This table holds Young's modulus and bulk modulus of 13 crystals of space group Pm, each computed with PET-OMAD-S using UPET 0.3.1.

| crystal | Young's modulus (GPa) | bulk modulus (GPa) |
|---|---|---|
| TiPdPt2Si3Ge | 143.8 | 156 |
| AlGaIn6N8 | 148.8 | 141 |
| AlGa3As2P2 | 102.3 | 72 |
| Si7SnC8 | 365.4 | 201 |
| Al2GaInSb2As2 | 69.5 | 54 |
| Zr2HfTiSi3Ge | 212.5 | 136 |
| AlGaIn6As8 | 67.2 | 55 |
| AlGaIn2Sb2As2 | 64.7 | 51 |
| Mg2Zn2Te3S | 45.5 | 44 |
| Ba4I7Cl | 20.1 | 21 |
| AlGaIn6P8 | 84.5 | 69 |
| Zn4Cd4TeSe3S4 | 56.6 | 59 |
| HfSi7C8 | 297.2 | 198 |

The Young's modulus and the bulk modulus tend to rise together, with some exceptions. The comparison between Al2GaInSb2As2 and Zn4Cd4TeSe3S4 breaks the pattern. The Young's modulus is 69.5 GPa for Al2GaInSb2As2 and 56.6 GPa for Zn4Cd4TeSe3S4, but the bulk modulus of Al2GaInSb2As2, 54 GPa, is lower than the 59 GPa found for Zn4Cd4TeSe3S4. Going down the group in AlGaIn6N8 148.8 GPa, AlGaIn6P8 84.5 GPa, AlGaIn6As8 67.2 GPa, the Young's modulus goes down at each step.